Here we collect the mean nearest-neighbour distance and isotopically pure lattice thermal conductivity at 300 K of 15 crystals that contain sodium. The values come from calculations with PET-MAD-S 1.6, run in UPET. The mean atomic mass is set by the formula of each crystal. The calculations do not affect it.

```
crystal     structure  mean atomic mass (u)  mean nearest-neighbour distance (Å)  lattice thermal conductivity at 300 K, single isotopes (W/(m K))
NaAlO2       P4_12_12                 20.49                                1.889                                                              5.06
Na2O           rutile                 20.66                                2.273                                                              7.26
Na2O     antifluorite                 20.66                                2.377                                                              9.75
Na2S     antifluorite                 26.01                                2.819                                                              7.38
NaCl        rock salt                 29.22                                2.801                                                              5.41
Na2Se    antifluorite                 41.65                                2.934                                                              4.77
NaNbS2       P6_3/mmc                 45.00                                2.581                                                             14.17
NaSrP           P-62m                 47.19                                3.013                                                              3.01
Na2Te    antifluorite                 57.86                                3.147                                                              3.72
NaSrAs          P-62m                 61.84                                3.083                                                              2.31
CsNaS          P4/nmm                 62.65                                3.083                                                              1.55
NaTlO2           R-3m                 64.84                                2.341                                                              5.66
NaYSe2           R-3m                 67.46                                2.910                                                              4.95
NaNbSe2      P6_3/mmc                 68.46                                2.707                                                              9.95
NaLaSe2          R-3m                 79.96                                3.030                                                              2.83
```

There is an inverse trend between the mean nearest-neighbour distance and the isotopically pure lattice thermal conductivity at 300 K. Crystals with a larger mean nearest-neighbour distance mostly show a lower isotopically pure lattice thermal conductivity at 300 K. An exception is NaNbSe2. Its mean nearest-neighbour distance of 2.707 Å is larger than the 1.889 Å of NaAlO2. Its isotopically pure lattice thermal conductivity at 300 K of 9.95 W/(m K) is higher than the 5.06 W/(m K) of NaAlO2. In the series Na2O (antifluorite) 9.75 W/(m K), Na2S 7.38 W/(m K), Na2Se 4.77 W/(m K), Na2Te 3.72 W/(m K), one element moves down its group. The isotopically pure lattice thermal conductivity at 300 K decreases with each step. The lowest isotopically pure lattice thermal conductivity at 300 K belongs to CsNaS (1.55 W/(m K)). The highest belongs to NaNbS2 (14.17 W/(m K)).